Computed values of distance to the site's neighbours, substitution energy and change in volume per atom for point defects in crystals that contain mercury

This table holds calculated distance to the site's neighbours, substitution energy and change in volume per atom for 10 point defects in crystals that contain mercury. I ran the calculations in the unnamed plane-wave code at the r2SCAN+D3(BJ) level.

| crystal | crystal structure | defect | mean distance to neighbours (Å) | substitution energy (eV) | change in volume (%) |
|---|---|---|---|---|---|
| KHgAs | P6_3/mmc | Al-doped, cell of 24 atoms | 2.4527 | 0.205 | -0.30 |
| Mg3ZnHg2S6 | P3m1 | Li-doped, cell of 36 atoms | 2.3834 | -1.127 | -1.78 |
| InHg | R-3m | Zn-doped, +2.4% biaxial strain in the (0001) plane, cell of 32 atoms | 2.8752 | 0.448 | -0.56 |
| ZnHg3Se2S2 | Pmm2 | As-doped, cell of 32 atoms | 2.4933 | 1.492 | -0.40 |
| InHgAsSe | R3m | Cd-doped, cell of 28 atoms | 2.6164 | 1.064 | -0.29 |
| Cd3Hg3Te4Se2 | Cm | Au-doped, cell of 24 atoms | 2.6949 | 0.742 | -1.46 |
| HgO | Pnma | P-doped, cell of 32 atoms | 2.3335 | 2.082 | 2.78 |
| Zn5HgSeS5 | P3m1 | Te-doped, cell of 48 atoms | 2.5518 | 1.335 | 1.69 |
| CdHgTeS | P-4m2 | As-doped, cell of 32 atoms | 2.5698 | 1.574 | 0.22 |
| HgS | zinc blende | Ga-doped, cell of 54 atoms | 2.3202 | -1.097 | -0.43 |

The change in volume per atom ranges from -1.78 % for Li-doped Mg3ZnHg2S6 to 2.78 % for P-doped HgO. The change in volume per atom tends to grow with the substitution energy, with some exceptions. I note As-doped ZnHg3Se2S2 and Cd-doped InHgAsSe as one departure from the rule. The substitution energy of As-doped ZnHg3Se2S2 (1.492 eV) is higher than that of Cd-doped InHgAsSe (1.064 eV), and still its change in volume per atom, -0.40 %, is smaller than -0.29 %.